The table below lists 9 crystals with the wurtzite structure with their Debye temperature and elastic constant C33, all calculated with r2SCAN+D3(BJ) in VASP 6.6.1.

| crystal | elastic Debye temperature (K) | C33 (GPa) |
|---|---|---|
| GaSb | 267 | 126.8 |
| InAs | 247 | 118.2 |
| LiI | 133 | 27.6 |
| LiBr | 181 | 34.3 |
| CdSe | 177 | 84.7 |
| InN | 383 | 230.9 |
| InSb | 202 | 93.5 |
| CuI | 181 | 92.7 |
| AlSb | 295 | 122.6 |

- InN has the highest elastic constant C33 in the table at 230.9 GPa, and LiI the lowest elastic constant C33 at 27.6 GPa.
- There is a tendency for the Debye temperature to be higher where the elastic constant C33 is higher.
- Compare GaSb with AlSb: at 126.8 GPa against 122.6 GPa, the elastic constant C33 of GaSb is higher, while its Debye temperature of 267 K is lower than the 295 K of AlSb.
- Of these crystals, 3 contain indium. Their mean elastic constant C33 is 147.5 GPa, while the others have a mean of 81.5 GPa.
- Along AlSb 122.6 GPa, GaSb 126.8 GPa, InSb 93.5 GPa, with a single element swapped down the group, the elastic constant C33 does not change steadily in either direction.